Crystals of two elements: elastic constant C13, transverse speed of sound and volume per atom

Here are 8 crystals of two elements with their elastic constant C13, transverse speed of sound and volume per atom. The values come from rigid-ion Morse calculations run in LAMMPS.

```
crystal          C13 (GPa)  transverse speed of sound (km/s)  volume per atom (Å³)
BaO (NiAs type)       34.3                              2.10                 20.89
MgO (wurtzite)       103.4                              3.18                 12.06
MgO (P6_3mc)          87.6                              3.33                 12.12
SiO2 (R32)            70.9                              3.38                 16.18
SiO2 (P3_221)         11.8                              3.94                 12.68
TiO2 (I4_1/amd)      140.2                              4.55                 11.41
GeO2 (P4_2/mnm)      184.4                              5.16                  9.40
Al2O3 (R-3c)         150.2                              5.76                  8.34
```

The elastic constant C13 runs from 11.8 GPa for SiO2 (P3_221) up to 184.4 GPa for GeO2. Volume per atom and elastic constant C13 tend to move in opposite directions here. The crystals with a larger volume per atom mostly show a lower elastic constant C13. Compare BaO and SiO2 (P3_221): BaO has a volume per atom of 20.89 Å³ and SiO2 (P3_221) one of 12.68 Å³, so BaO has the larger volume per atom. Its elastic constant C13 is higher, though: 34.3 GPa for BaO, 11.8 GPa for SiO2 (P3_221).